# Density of states near the Fermi level, volume per atom and band gap for crystals that contain iodine

Here we collect 6 crystals that contain iodine. For each one the table gives the density of states near the Fermi level, volume per atom and band gap, calculated with PBE+D3(BJ) using GPAW.

| crystal | DOS within 0.2 eV of the Fermi level (states/eV per atom) | volume per atom (Å³) | band gap (eV) |
|---|---|---|---|
| SrZrC2I2 (Cm) | 0.35 | 24.176 | 0.00 |
| WPI (P-6m2) | 0.55 | 19.689 | 0.00 |
| RhAsI (P3m1) | 0.48 | 22.153 | 0.00 |
| SbAs2PI2 (P-6m2) | 0.55 | 24.619 | 0.00 |
| OsI2Cl2 (Cmmm) | 0.90 | 25.861 | 0.00 |
| OsI2Br2 (Cmmm) | 0.90 | 28.742 | 0.00 |

Among these crystals, OsI2Br2 has the largest volume per atom (28.742 Å³) and WPI the smallest (19.689 Å³). On the whole, a larger volume per atom goes with a higher density of states near the Fermi level in this table. Expect some exceptions. Not every pair follows this. For SrZrC2I2 the volume per atom is 24.176 Å³ and the density of states near the Fermi level is 0.35 states/eV per atom. For WPI they are 19.689 Å³ and 0.55 states/eV per atom. So the larger volume per atom here comes with the lower density of states near the Fermi level. Measured band gaps are usually larger than those calculated with PBE+D3(BJ).